For 14 point defects in crystals that contain potassium the outward shift of the neighbours and maximum shift of a host atom were computed with PBEsol, using VASP, and the results are listed below.

| crystal | crystal structure | defect | mean outward shift of neighbours (Å) | max. shift of a host atom (Å) |
|---|---|---|---|---|
| Rb2KAu3Sb2 | R-3m | Au vacancy, cell of 31 atoms | 0.33 | 0.514 |
| KNa4Cl5 | Immm | Na vacancy (site 1 of 2), cell of 29 atoms | 0.22 | 0.290 |
| KH | rock salt | K vacancy, cell of 31 atoms | 0.19 | 0.192 |
| K2MoCl6 | Fm-3m | Cl vacancy, cell of 35 atoms | 0.18 | 0.216 |
| KBa2Nb3O9 | P-3m1 | Nb vacancy (site 1 of 2), cell of 29 atoms | 0.15 | 0.176 |
| K2W3O9 | P-3m1 | W vacancy (site 1 of 2), cell of 41 atoms | 0.13 | 0.146 |
| KCl | rock salt | Cl vacancy, cell of 31 atoms | 0.03 | 0.025 |
| KHgSb | P6_3/mmc | Hg-on-Sb antisite, cell of 24 atoms | 0.02 | 0.053 |
| KMgH3 | cubic perovskite | H vacancy, cell of 39 atoms | 0.01 | 0.032 |
| KPt2S3 | R-3m | K vacancy, cell of 23 atoms | 0.00 | 0.062 |
| KZnBi | P4/nmm | Zn-on-Bi antisite, cell of 24 atoms | -0.06 | 0.084 |
| K4ZnAsP | R3m | P-on-As antisite, cell of 28 atoms | -0.07 | 0.067 |
| K2CoSe2O6 | R-3m | O vacancy, cell of 32 atoms | -0.25 | 0.273 |
| K4ZnP2 | R-3m | Zn vacancy, cell of 27 atoms | -1.05 | 1.948 |

For these crystals, knowing the maximum shift of a host atom does not help much in guessing the outward shift of the neighbours. Of all the entries, the Zn vacancy in K4ZnP2 comes out with the largest maximum shift of a host atom (1.948 Å) and the Cl vacancy in KCl with the smallest (0.025 Å). The mean maximum shift of a host atom is 0.700 Å for the 3 crystals that contain zinc and 0.180 Å for all the others.